For 15 crystals of space group P-62m, the following table gives the formation energy, bulk modulus and shear modulus as calculated with PET-OMat-S in UPET.

```
crystal,formation energy (eV/atom),bulk modulus (GPa),shear modulus (GPa)
Cs3NbAl2Ge3,0.1610,26.63,13.9
Cu2PdRh3,0.0871,187.88,63.9
CrNiSb,0.0707,87.10,29.3
VFeGe,-0.2249,157.47,78.5
Ti6Sn2B,-0.4171,115.33,67.1
MgCuP,-0.4298,94.94,48.3
CrFeNi2P2,-0.4897,178.66,76.0
Mn3Co3AsP2,-0.4917,168.40,76.4
NbRuB,-0.4997,260.68,114.7
VIrSi,-0.6123,200.03,84.4
ThIrPb,-0.6144,121.92,49.8
TiTaSi,-0.6311,172.71,95.8
Ti3Ni3SiGe2,-0.6900,158.01,77.3
TiNiSi,-0.7906,165.82,87.2
TiTaNbN3,-1.2936,265.28,156.4
```

Crystals with a higher formation energy tend to have a lower shear modulus, though the relation is not strict. Compared with ThIrPb, VFeGe has a higher formation energy, -0.2249 eV/atom against -0.6144 eV/atom, but a shear modulus that is higher, 78.5 GPa against 49.8 GPa.